## Crystals of space group Cmcm: volume per atom and formation energy

The table below lists the volume per atom and formation energy of 11 crystals of space group Cmcm, as calculated with PBE in VASP.

| crystal | volume per atom (Å³) | formation energy (eV/atom) |
|---|---|---|
| K9Fe2Sn2 | 44.42 | 0.31 |
| La5Al2Co2Sn | 26.33 | -0.37 |
| PrNiSn3 | 24.46 | -0.39 |
| Zr2Ag | 21.02 | 0.01 |
| Ba2MnOs4Si4 | 19.70 | -0.28 |
| Ho2YMn2Si3 | 19.03 | -0.64 |
| Ho2CoSi3Ge | 18.63 | -0.55 |
| Ca4Ni5As5 | 18.32 | -0.74 |
| ZrCu | 17.66 | -0.13 |
| VNiSn | 15.33 | -0.12 |
| DyCr2BAs | 14.90 | -0.32 |

Of the crystals listed, K9Fe2Sn2 has the highest formation energy, at 0.31 eV/atom, and Ca4Ni5As5 the lowest, at -0.74 eV/atom. In this set of crystals, the volume per atom shows no clear dependence on the formation energy. For the 3 crystals that contain silicon, the mean formation energy is -0.49 eV/atom. For the remaining crystals it is -0.22 eV/atom.